**Crystals that contain lithium compared by band gaps**

We calculated the band gaps of 13 crystals that contain lithium with LAK, running the calculations in VASP 6.6.1. The table gathers the results. The geometry of each crystal comes from an earlier relaxation with r2SCAN, a separate method. One column needs no calculation at all: the mean atomic mass comes straight from the formula.

```
crystal        structure  mean atomic mass (u)  band gap (eV)
LiInGe      half-Heusler                    65          0.319
Li2MoGeS6            R-3                    37          0.000
NaLiSe2            P-3m1                    47          1.036
LiMoSe2             R-3m                    65          0.000
NaLiTa2S6           Amm2                    58          1.827
Li2VBiO6            P4/m                    37          0.000
LiSiPb          P6_3/mmc                    81          0.000
Li2TaNbO6           P4/m                    38          2.678
Li4Ag2BiSb         P-4m2                    72          0.000
LiC                 Immm                     9          3.906
Li2BrCl           P4/mmm                    32          6.925
Li2MoGeO6            R-3                    28          2.796
Li2MoGeSe6           R-3                    66          0.000
```

A crystal with a larger band gap will, more often than not, have a lower mean atomic mass. The trend breaks for LiInGe and Li2MoGeS6: LiInGe has a larger band gap (0.319 eV, against 0.000 eV for Li2MoGeS6), but the mean atomic mass of LiInGe is higher, at 65 u against 37 u.